**Elastic constant C12, c-axis lattice thermal conductivity at 300 K and shear modulus for a set of crystals that contain phosphorus**

Below are the elastic constant C12, c-axis lattice thermal conductivity at 300 K and shear modulus of 7 crystals that contain phosphorus. All values come from PET-OMat-S calculations run in UPET.

| crystal | structure | C12 (GPa) | c-axis lattice thermal conductivity at 300 K (W/(m K)) | shear modulus (GPa) |
|---|---|---|---|---|
| Al2SbP | P-4m2 | 23.4 | 27.7 | 35 |
| Al3AsP2 | P-4m2 | 29.9 | 26.6 | 44 |
| AlGa2As2P | I-4m2 | 23.0 | 25.2 | 41 |
| AlGaBP3 | P3m1 | 49.5 | 20.0 | 57 |
| In2BP3 | I-4m2 | 38.1 | 8.1 | 38 |
| In4SbAs2P | R3m | 29.3 | 5.8 | 22 |
| CdP2O6 | P-31m | 133.0 | 5.3 | 78 |

Ranked by shear modulus, CdP2O6 stands at the top with 78 GPa and In4SbAs2P at the bottom with 22 GPa. As a rule, a higher elastic constant C12 goes along with a higher shear modulus in this table. Against this trend, In4SbAs2P has a higher elastic constant C12 than AlGa2As2P (29.3 GPa and 23.0 GPa), but its shear modulus of 22 GPa is lower than the 41 GPa of AlGa2As2P. Taking the 3 crystals that contain arsenic separately, their mean shear modulus is 36 GPa, and that of the others 52 GPa.